## Crystals of four elements: mean nearest-neighbour distance and density of states near the Fermi level

For 13 crystals of four elements, the table reports the mean nearest-neighbour distance and density of states near the Fermi level. These are calculated values: the unnamed code was used with r2SCAN throughout. Unlike the other columns, the mean atomic mass was not calculated but taken from the formula of each crystal.

| crystal | structure | mean nearest-neighbour distance (Å) | mean atomic mass (u) | DOS within 0.2 eV of the Fermi level (states/eV per atom) |
|---|---|---|---|---|
| Al5CuWMo | P4/mmm | 2.6606 | 59.78 | 0.09 |
| Si3GeSnC3 | P3m1 | 1.9563 | 38.95 | 0.11 |
| GaInBN3 | I4mm | 1.8279 | 39.56 | 0.11 |
| K2TaBiO6 | P4/mmm | 2.1781 | 56.41 | 0.15 |
| TiWCO | R3m | 2.0905 | 64.93 | 0.23 |
| TiRuPb2O6 | I4/m | 2.1086 | 65.93 | 0.24 |
| SrTaNb2O6 | Amm2 | 2.0487 | 55.04 | 0.25 |
| ScAl2GaAs4 | P4/mmm | 2.6360 | 58.54 | 0.30 |
| HfNbRu2N4 | P3m1 | 2.0304 | 66.20 | 0.40 |
| NiCuPd2Sn4 | C2/m | 2.6073 | 101.24 | 0.44 |
| HfNb3CN3 | Pm-3m | 2.2290 | 63.91 | 0.46 |
| InBiSbAs | R3m | 2.9706 | 130.12 | 0.57 |
| TiPdRu2Si2 | P-6m2 | 2.5016 | 68.77 | 0.86 |

Of all crystals in the table, TiPdRu2Si2 has the highest density of states near the Fermi level (0.86 states/eV per atom) and Al5CuWMo the lowest (0.09 states/eV per atom). As a general tendency, the density of states near the Fermi level is higher where the mean atomic mass is higher. Compare Al5CuWMo with SrTaNb2O6. Although Al5CuWMo has the higher mean atomic mass (59.78 u, against 55.04 u for SrTaNb2O6), its density of states near the Fermi level of 0.09 states/eV per atom is lower than the 0.25 states/eV per atom of SrTaNb2O6. Among the crystals, 3 contain ruthenium. Their mean density of states near the Fermi level is 0.50 states/eV per atom, compared with 0.27 states/eV per atom for the others.